Listed below are the volume per atom and density of 14 crystals of two elements. The numbers come from calculations with revPBE+D3 as the method and VASP 6.6.1 as the code. The mean atomic mass in the table is not a calculated result but follows directly from the formula.

| crystal | structure | volume per atom (Å³) | mean atomic mass (u) | density (g/cm³) |
|---|---|---|---|---|
| PbSe | rock salt | 29.9 | 143.1 | 7.95 |
| InAs | wurtzite | 28.9 | 94.9 | 5.45 |
| InHg | rock salt | 27.3 | 157.7 | 9.60 |
| EuS | rock salt | 24.4 | 92.0 | 6.27 |
| GaAs | zinc blende | 23.2 | 72.3 | 5.17 |
| HoSe | CsCl type | 23.1 | 122.0 | 8.77 |
| Au2Pb | cubic Laves | 22.1 | 200.4 | 15.04 |
| ZnS | wurtzite | 19.3 | 48.7 | 4.20 |
| ZnS | P6_3mc | 19.3 | 48.7 | 4.20 |
| TaS2 | CdI2 type | 19.2 | 81.7 | 7.06 |
| CaNi2 | cubic Laves | 14.6 | 52.5 | 5.98 |
| CdO | rock salt | 13.9 | 64.2 | 7.67 |
| Co2As | P-6m2 | 11.7 | 64.3 | 9.10 |
| NbB2 | P6/mmm | 9.0 | 38.2 | 7.04 |

In most pairs of crystals, the one with the higher mean atomic mass also has the larger volume per atom. Compare Au2Pb with InAs: although Au2Pb has the higher mean atomic mass, 200.4 u as opposed to 94.9 u, its volume per atom (22.1 Å³) is smaller than that of InAs (28.9 Å³). The comparison of Co2As with ZnS (wurtzite) shows yet another exception of the same kind. With 64.3 u, Co2As has the higher mean atomic mass (against 48.7 u for ZnS (wurtzite)), and still its volume per atom, 11.7 Å³, is smaller than the 19.3 Å³ obtained for ZnS (wurtzite). In the volume per atom column, the top value is found for PbSe and the bottom value for NbB2, 29.9 Å³ and 9.0 Å³ respectively.